### Films with (110) faces: net spin moment per atom and density of states near the Fermi level

The following table reports calculated net spin moment per atom and density of states near the Fermi level for 7 films with (110) faces. The calculations were made with AM05, and SIESTA was used throughout. All structures used here were first relaxed with PBE.

| crystal | crystal structure | film | net moment per atom (μB) | DOS within 0.2 eV of the Fermi level (states/eV per atom) |
|---|---|---|---|---|
| Fe2CoNi(110) | P4/mmm | 8.2 Å | 1.996 | 0.84 |
| Fe2NiRu(110) | P4/mmm | 6.3 Å | 1.779 | 1.71 |
| FePd(110) | P4/mmm | 9.6 Å | 1.716 | 0.90 |
| Fe5Ni4Pt(110) | Pmmm | 8.4 Å | 1.712 | 0.92 |
| Mn3Zn2Al(110) | P4/mmm | 5.8 Å | 1.557 | 0.78 |
| MnGa(110) | P4/mmm | 7.7 Å | 1.405 | 0.92 |
| FeNi2(110) | I4/mmm | 7.1 Å | 1.376 | 1.12 |

The density of states near the Fermi level and the net spin moment per atom do not appear to be related in any systematic way here. Of the crystals in the table, Fe2NiRu(110) has the highest density of states near the Fermi level, at 1.71 states/eV per atom, and Mn3Zn2Al(110) the lowest, at 0.78 states/eV per atom.